Below are 16 crystals that contain platinum with their density and volume per atom. We computed them with rMS-RPBEl, using VASP. Unlike the other columns, the mean atomic mass follows directly from the formula.

```
crystal       structure  mean atomic mass (u)  density (g/cm³)  volume per atom (Å³)
PtRu            WC type                 148.1            17.25                  14.3
PtSi2          fluorite                  83.8             8.70                  16.0
BaPtSi3            I4mm                  83.3             7.08                  19.5
Cu2Pt       cubic Laves                 107.4            14.26                  12.5
Pt4Si5Ge3         P-43m                  94.9             9.42                  16.7
TiPtGe     half-Heusler                 105.2             9.93                  17.6
Ti3Co4Pt           R-3m                  71.8             9.40                  12.7
TiAlPt2          P4/mmm                 116.3            13.10                  14.7
Pt3Mo            I4/mmm                 170.3            18.93                  14.9
PdPtSi2          Pmn2_1                  89.4            10.03                  14.8
PtSe2              Pnnm                 117.7             9.37                  20.8
PtSi               Pnma                 111.6            12.42                  14.9
Al3Pt2            P-3m1                  94.2             9.74                  16.1
FeNiPt2          P4/mmm                 126.2            15.69                  13.4
PtGe2          fluorite                 113.4            10.44                  18.1
Pt2SiGe3          Pn-3m                 106.0            10.02                  17.6
```

Crystals with a higher mean atomic mass mostly have a higher density as well. Not all crystals follow this. PtSe2 has a higher mean atomic mass than PdPtSi2, 117.7 u against 89.4 u. Its density, 9.37 g/cm³, is still lower than the 10.03 g/cm³ of PdPtSi2. The volume per atom of PtSe2 is 20.8 Å³, and that of PdPtSi2 is 14.8 Å³. This is why PtSe2 is less dense despite its heavier atoms. Density is mean atomic mass divided by volume per atom. The density is highest for Pt3Mo, with 18.93 g/cm³, and lowest for BaPtSi3, with 7.08 g/cm³. The mean density is 9.61 g/cm³ for the 6 crystals that contain silicon and 12.81 g/cm³ for the rest.